Table of minimum optical phonon frequency, density of states near the Fermi level and mean nearest-neighbour distance for crystals of space group I4/mmm

For 7 crystals of space group I4/mmm, LDA calculations in SIESTA yield the minimum optical phonon frequency, density of states near the Fermi level and mean nearest-neighbour distance shown in the table.

```
crystal  min. optical phonon at Γ (cm⁻¹)  DOS within 0.2 eV of the Fermi level (states/eV per atom)  mean nearest-neighbour distance (Å)
Ga2SeO2                           -89.06                                                      0.187                                2.197
Cr2Al                             236.59                                                      0.835                                2.415
MoSi2                             279.81                                                      0.084                                2.575
Pt3Re                             123.55                                                      0.637                                2.714
Li4AsI                            -60.56                                                      0.103                                2.782
LiAu8                              62.80                                                      0.260                                2.798
Hf2Ag                             119.36                                                      0.411                                2.934
```

At 279.81 cm⁻¹, the minimum optical phonon frequency of MoSi2 is the highest in the set. Ga2SeO2 has the lowest, -89.06 cm⁻¹. These results do not tie the minimum optical phonon frequency to the density of states near the Fermi level in any consistent way. The table lists imaginary phonon frequencies as negative values. Any such value shows that the structure is unstable in the form given here.